# Computed minimum direct gap, density and volume per atom of crystals of space group Cmcm

Using VASP 6.6.1 with r2SCAN+rVV10, we calculated the minimum direct gap, density and volume per atom of 10 crystals of space group Cmcm, and the results are collected in the table.

```
crystal,minimum direct gap (eV),density (g/cm³),volume per atom (Å³)
AlB2N3,3.9,2.7,9.345
Ge3SO6,3.2,4.0,14.340
SnSe,0.6,6.2,26.367
GaB2N3,3.1,3.8,9.794
GaIn2N3,0.5,7.0,13.472
InBr,1.5,5.2,31.271
InB2N3,1.1,4.8,10.190
Sn3SO6,2.8,4.9,16.427
TlCl,2.7,6.8,29.402
MoO3,1.2,4.9,12.216
```

In general, a higher density goes with a smaller minimum direct gap in this table. For TlCl (density 6.8 g/cm³, minimum direct gap 2.7 eV) and InB2N3 (density 4.8 g/cm³, minimum direct gap 1.1 eV), the tendency fails: the higher density belongs to TlCl, yet its minimum direct gap is larger.